Crystals of space group Cm compared by Debye temperature, longitudinal speed of sound and formation energy

Given: the Debye temperature, longitudinal speed of sound and formation energy of 10 crystals of space group Cm, as calculated with MACE-MPA-0 in MACE.

| crystal | elastic Debye temperature (K) | longitudinal speed of sound (km/s) | formation energy (eV/atom) |
|---|---|---|---|
| Lu3AlO6 | 343 | 4.189 | -3.510 |
| ZrHf4Ti3O4 | 362 | 5.220 | -1.789 |
| YSc2Al3N6 | 519 | 7.822 | -1.376 |
| ZnHg3Se4 | 153 | 2.935 | -0.322 |
| Si7GeSn2 | 355 | 5.778 | 0.085 |
| CoNi4Cu | 453 | 5.755 | 0.030 |
| Si10GePb | 386 | 5.948 | 0.120 |
| VSb3N5 | 221 | 3.842 | 0.239 |
| MgCdO2 | 334 | 5.212 | -1.932 |
| ScInN2 | 578 | 6.957 | -0.825 |

At 0.239 eV/atom, the formation energy of VSb3N5 is the highest. At -3.510 eV/atom, that of Lu3AlO6 is the lowest. Here the formation energy does not follow the longitudinal speed of sound in any clear pattern. Those that contain oxygen, 3 in all, average -2.410 eV/atom in formation energy. The remaining crystals average -0.293 eV/atom.